# Calculated mean nearest-neighbour distance and work function of films with (110) faces

For this exercise we take 9 films with (110) faces and tabulate their mean nearest-neighbour distance and work function. Every value was calculated with PBEsol, using the unnamed plane-wave code.

| crystal | crystal structure | film | mean nearest-neighbour distance (Å) | work function (eV) |
|---|---|---|---|---|
| CoPd(110) | Pmmm | 8.5 Å | 2.46 | 5.091 |
| RuSi(110) | CsCl type | 6.2 Å | 2.48 | 4.979 |
| MnFe2Co(110) | P4mm | 7.9 Å | 2.37 | 4.916 |
| AlCo(110) | CsCl type | 6.0 Å | 2.41 | 4.907 |
| Fe5Os2Si7(110) | – | 14 Å, Os at the surface | 2.35 | 4.851 |
| CoNiRuGe6(110) | Imm2 | 6.6 Å | 2.42 | 4.727 |
| Cu(110) | fcc | 7.5 Å | 2.45 | 4.598 |
| ThSi2(110) | I4_1/amd | 5.8 Å | 2.59 | 3.738 |
| Zr6AsC2N3(110) | – | 8 Å, C at the surface | 2.29 | 3.004 |

The work function is largest for CoPd(110) (5.091 eV) and smallest for Zr6AsC2N3(110) (3.004 eV). Setting the work function against the mean nearest-neighbour distance, we find no consistent pattern in these crystals. Taking the 4 crystals that contain cobalt on their own, we find a mean work function of 4.910 eV. For the remainder the mean is 4.234 eV.